**Calculated mean nearest-neighbour distance and density of crystals of two elements**

The table lists the mean nearest-neighbour distance and density of 6 crystals of two elements, calculated with revPBE in SIESTA 5.4.2. The mean atomic mass is taken from the formulas. It is not an output of the calculations.

```
crystal,structure,mean atomic mass (u),mean nearest-neighbour distance (Å),density (g/cm³)
NbN,zinc blende,53.5,2.0726,6.5
AlNi,R-3m,42.8,2.5158,5.6
YNi2,cubic Laves,68.8,2.6885,7.4
ZrN,NiAs type,52.6,2.3435,6.8
MnZn,CsCl type,60.2,2.6422,7.0
SiSn,NiAs type,73.4,2.8784,5.1
```

The mean nearest-neighbour distance is largest for SiSn, at 2.8784 Å, and smallest for NbN, at 2.0726 Å. A higher mean atomic mass mostly goes with a larger mean nearest-neighbour distance, though not in every case. NbN runs against this trend: its mean atomic mass is higher than that of AlNi (53.5 u against 42.8 u), yet its mean nearest-neighbour distance is smaller (2.0726 Å against 2.5158 Å).